Record of density, maximum atomic spin moment and mean nearest-neighbour distance for crystals of space group P4/nmm

Calculated values of density, maximum atomic spin moment and mean nearest-neighbour distance for 9 crystals of space group P4/nmm are given below. All runs used PBEsol in GPAW.

| crystal | density (g/cm³) | max. spin moment of an atom (μB) | mean nearest-neighbour distance (Å) |
|---|---|---|---|
| KMnBi | 5.723 | 3.7 | 3.029 |
| KMnSb | 4.369 | 3.6 | 2.947 |
| KMnAs | 4.026 | 3.4 | 2.756 |
| KMnP | 2.678 | 2.5 | 2.617 |
| FeRu | 10.684 | 2.3 | 2.502 |
| YMnSi | 5.366 | 1.9 | 2.567 |
| CsVSb | 4.703 | 0.7 | 2.985 |
| Ti2Cu3 | 7.115 | 0.2 | 2.562 |
| CeFePO | 7.027 | 0.2 | 2.247 |

The table showed a tendency for the mean nearest-neighbour distance to be larger in crystals whose maximum atomic spin moment was larger. One case ran the other way: KMnP, with the larger maximum atomic spin moment (2.5 μB against 0.7 μB for CsVSb), had a mean nearest-neighbour distance of 2.617 Å, smaller than the 2.985 Å of CsVSb. For the 4 crystals that contain potassium, the mean maximum atomic spin moment came to 3.3 μB. For the remaining crystals it came to 1.1 μB.